# Computed formation energy, volume per atom and density for crystals of space group P-3m1 that contain iodine

Calculations with PBE+D3(BJ) in VASP 6.6.1 gave the formation energy, volume per atom and density listed here for 15 crystals of space group P-3m1 that contain iodine. The mean atomic mass was derived from the formula rather than computed.

```
crystal,mean atomic mass (u),formation energy (eV/atom),volume per atom (Å³),density (g/cm³)
La2PI2,112.5,-1.7949,34.2,5.459
SnPb3I8,146.3,-0.9069,41.4,5.866
CdI2,122.1,-0.8611,35.5,5.713
LiInI4,104.9,-0.8582,32.1,5.420
Sn3PbI8,131.5,-0.8516,40.6,5.381
CaB2I8,97.9,-0.5794,41.5,3.913
InAgI4,121.7,-0.5445,33.3,6.062
InCuI4,114.3,-0.5009,31.5,6.018
InAuI4,136.6,-0.4505,33.4,6.780
MgB2I8,96.5,-0.3938,39.0,4.104
CdB2I8,104.5,-0.2827,40.4,4.292
ZnB2I8,100.2,-0.2414,38.2,4.351
CuB2I8,100.0,-0.1463,34.1,4.865
GaSbI,106.1,-0.1462,28.9,6.092
GaPI,75.9,-0.0083,24.1,5.220
```

- On the whole, the density rose with the mean atomic mass, though not in every case.
- Sn3PbI8 and GaSbI went against this. Sn3PbI8 had the higher mean atomic mass, 131.5 u against 106.1 u, but its density, 5.381 g/cm³, was lower than the 6.092 g/cm³ of GaSbI.
- With a volume per atom of 40.6 Å³ against 28.9 Å³, Sn3PbI8 ended up less dense than GaSbI despite its heavier atoms.